Results for tin vacancies: outward shift of the neighbours and maximum shift of a host atom

This page gives calculated outward shift of the neighbours and maximum shift of a host atom for 12 tin vacancies. The calculations were done in VASP 6.6.1 at the PBEsol level.

| crystal | crystal structure | defect | mean outward shift of neighbours (Å) | max. shift of a host atom (Å) |
|---|---|---|---|---|
| CdSnF6 | R-3 | Sn vacancy, +1.2% biaxial strain in the (0001) plane, cell of 31 atoms | −0.39 | 2.04 |
| SiGeSn2O8 | Cmm2 | Sn vacancy (site 2 of 2), cell of 23 atoms | 0.06 | 0.11 |
| TiSn3O8 | Cmmm | Sn vacancy (site 2 of 2), cell of 23 atoms | 0.15 | 0.20 |
| GeSn2Te2Se | P3m1 | Sn vacancy (next to 6 Te), cell of 23 atoms | −0.08 | 0.32 |
| Si2SnO6 | C2/c | Sn vacancy, cell of 35 atoms | 0.04 | 0.51 |
| Sn4PbTe5 | I4/mmm | Sn vacancy (site 1 of 2), cell of 29 atoms | 0.01 | 0.16 |
| RbKSn2O3 | R-3m | Sn vacancy, cell of 27 atoms | 0.23 | 0.51 |
| SiSn | Cm | Sn vacancy (site 1 of 6), cell of 23 atoms | −0.66 | 2.44 |
| SnTe | rock salt | Sn vacancy, cell of 31 atoms | 0.01 | 0.04 |
| GeSn4Te4Se | R3m | Sn vacancy (site 3 of 4), cell of 29 atoms | −0.02 | 0.16 |
| Ti3Sn | P6_3/mmc | Sn vacancy, cell of 23 atoms | −0.01 | 0.04 |
| Ta6SnPb | Pm-3 | Sn vacancy, cell of 31 atoms | −0.08 | 0.09 |

The Sn vacancy in RbKSn2O3 comes out with the largest outward shift of the neighbours, at 0.23 Å, while the Sn vacancy in SiSn has the smallest outward shift of the neighbours, at −0.66 Å. In this table the maximum shift of a host atom and the outward shift of the neighbours do not seem to be related in any clear way. If we split the table, the 4 crystals that contain oxygen average 0.12 Å in outward shift of the neighbours, and the remaining ones −0.15 Å.